Point defects in crystals that contain niobium and their calculated defect formation energy and density of states near the Fermi level

The table below gives the defect formation energy and density of states near the Fermi level of 15 point defects in crystals that contain niobium, as calculated with PBE in VASP.

| crystal | crystal structure | defect | defect formation energy (eV) | DOS within 0.4 eV of the Fermi level (states/eV per atom) |
|---|---|---|---|---|
| NbN | WC type | H interstitial, −0.8% biaxial strain in the (0001) plane, cell of 37 atoms | 0.9 | 0.1 |
| Ba2NbFeO6 | Amm2 | Nb interstitial, cell of 31 atoms | 0.2 | 0.3 |
| Zr3NbC4 | R-3m | Zr vacancy (site 1 of 2), cell of 31 atoms | 8.0 | 0.3 |
| Nb2AsP | Cm | As-on-P antisite (site 1 of 3), cell of 36 atoms | 0.7 | 0.3 |
| NbMoN2 | P3m1 | Mo-on-Nb antisite (site 2 of 2), cell of 32 atoms | 1.1 | 0.3 |
| Nb3S4 | P6_3/m | Nb interstitial, cell of 29 atoms | 2.2 | 0.4 |
| Nb2AlC | P6_3/mmc | C vacancy, cell of 31 atoms | 2.5 | 0.4 |
| Nb2CrB2 | P4/mbm | N interstitial, cell of 31 atoms | -0.6 | 0.4 |
| Nb2Se3 | P2_1/m | Se interstitial, cell of 31 atoms | 3.1 | 0.4 |
| TiNb3Al2C2 | P3m1 | Al vacancy (next to 6 Al and 6 Nb), cell of 31 atoms | 3.2 | 0.5 |
| NbSe2 | – | Se-on-Nb antisite, sheet, cell of 36 atoms | 1.0 | 0.5 |
| Nb5Si3 | P6_3/mcm | Nb vacancy (15-fold site), cell of 31 atoms | 2.9 | 0.6 |
| TaNbN | P4/nmm | Ta vacancy, cell of 23 atoms | 2.0 | 0.7 |
| NbCr2 | cubic Laves | Nb-on-Cr antisite, cell of 24 atoms | 0.8 | 1.0 |
| TiNbCo4 | F-43m | Nb vacancy, cell of 23 atoms | 2.5 | 1.5 |

The highest defect formation energy in the table belongs to the Zr vacancy in Zr3NbC4 (8.0 eV). The lowest is that of the N interstitial in Nb2CrB2 (-0.6 eV). The defect formation energy and the density of states near the Fermi level do not appear to be related in any systematic way here. The mean defect formation energy is 4.6 eV for the 3 crystals that contain carbon, as against 1.4 eV for the rest of the table.

Defect energies are stated for neutral defects, with atoms exchanged with the pure elements.